# Effective electron mass, longitudinal speed of sound and transverse speed of sound of crystals that contain indium

This covers 11 crystals that contain indium. For each one the table gives effective electron mass, longitudinal speed of sound and transverse speed of sound, calculated with PBE in the unnamed code.

| crystal | structure | electron mass (mₑ) | longitudinal speed of sound (km/s) | transverse speed of sound (km/s) |
|---|---|---|---|---|
| ScInSi2O7 | C2 | 0.532 | 7.7 | 3.993 |
| ScAl3In2N6 | Cm | 0.239 | 7.3 | 3.856 |
| AlInO3 | R3m | 0.257 | 7.3 | 3.911 |
| ScInN2 | Fd-3m | 0.242 | 7.0 | 3.963 |
| YScInN3 | Imm2 | 0.401 | 6.9 | 3.938 |
| Al3GaIn4O12 | R3 | 0.245 | 6.7 | 3.740 |
| In2MoO6 | P4_2/mnm | 0.573 | 6.4 | 3.298 |
| GaInO3 | R-3 | 0.168 | 6.3 | 3.208 |
| Al3GaIn2P6 | P3m1 | 0.152 | 6.0 | 3.401 |
| ScIn2N3 | Cmc2_1 | 0.231 | 5.8 | 2.942 |
| Al2GaIn3As3P3 | P31m | 0.061 | 4.9 | 2.764 |

For effective electron mass, In2MoO6 is at the top with 0.573 mₑ. Al2GaIn3As3P3 is at the bottom with 0.061 mₑ. Longitudinal speed of sound and effective electron mass tend to go together. Where the longitudinal speed of sound is higher, the effective electron mass is usually larger too. Compare ScAl3In2N6 with In2MoO6. ScAl3In2N6 has a higher longitudinal speed of sound (7.3 km/s against 6.4 km/s). Its effective electron mass, though, is smaller: 0.239 mₑ against 0.573 mₑ. In2MoO6 and GaInO3 have nearly the same longitudinal speed of sound, 6.4 km/s and 6.3 km/s. Their effective electron masses differ clearly: 0.573 mₑ against 0.168 mₑ. One caveat: some of these crystals exist only on paper. Whether all of them can be made is not shown by these calculations.